Crystals that contain hafnium: volume per atom, elastic constant C44 and transverse speed of sound

Here are 20 crystals that contain hafnium, each with its volume per atom, elastic constant C44 and transverse speed of sound. The numbers come from calculations with PET-OMat-S, run in UPET 0.3.1.

| crystal | structure | volume per atom (Å³) | C44 (GPa) | transverse speed of sound (km/s) |
|---|---|---|---|---|
| Hf2VO6 | P-3m1 | 10.37 | 175.00 | 3.574 |
| Hf3TiMo8 | P-4m2 | 17.78 | 68.14 | 2.384 |
| HfPtSi | half-Heusler | 18.85 | 83.73 | 2.510 |
| HfGe5Pb4 | I-4 | 32.60 | 14.43 | 1.270 |
| Zr2HfCN2 | P-3m1 | 12.33 | 159.72 | 4.060 |
| ZrHfTiN3 | P3m1 | 11.18 | 168.34 | 4.013 |
| ZrHf3Nb2N6 | P3m1 | 11.54 | 171.40 | 3.407 |
| Hf5Ti3C4 | P3m1 | 14.95 | 45.70 | 2.658 |
| HfMn6Ge2Sn4 | P6/mmm | 16.14 | 57.94 | 2.878 |
| HfZn3 | Fm-3m | 16.31 | 32.60 | 1.463 |
| Hf2CrN3 | I4/mmm | 10.96 | 96.14 | 3.386 |
| YHf3Mn3Ge6 | P6mm | 17.84 | 66.73 | 2.518 |
| ZrHfN2 | R3m | 15.07 | 66.21 | 3.009 |
| HfIr2 | cubic Laves | 16.87 | 109.52 | 2.252 |
| HfTiC | R3m | 14.84 | 39.50 | 2.675 |
| Hf5SiN8 | R-3m | 12.52 | 62.87 | 3.018 |
| Zr2Hf3N5 | R-3m | 11.85 | 163.51 | 3.471 |
| HfV2WN2 | P4mm | 11.89 | 101.52 | 3.231 |
| Hf2TiMo | Heusler | 18.98 | 33.95 | 1.405 |
| Zr3Hf2N5 | I4/mmm | 11.94 | 100.90 | 3.665 |

The transverse speed of sound and the elastic constant C44 mostly move together. A higher transverse speed of sound usually comes with a higher elastic constant C44. Compare Hf5SiN8 with HfIr2. The transverse speed of sound is 3.018 km/s for Hf5SiN8 and 2.252 km/s for HfIr2. The elastic constant C44 is 62.87 GPa for Hf5SiN8 and 109.52 GPa for HfIr2. So Hf5SiN8 has the higher transverse speed of sound but the lower elastic constant C44. Hf2VO6 has the highest elastic constant C44 in the table. The lowest belongs to HfGe5Pb4. The 6 crystals that contain zirconium have a mean elastic constant C44 of 138.35 GPa. The others average 70.56 GPa.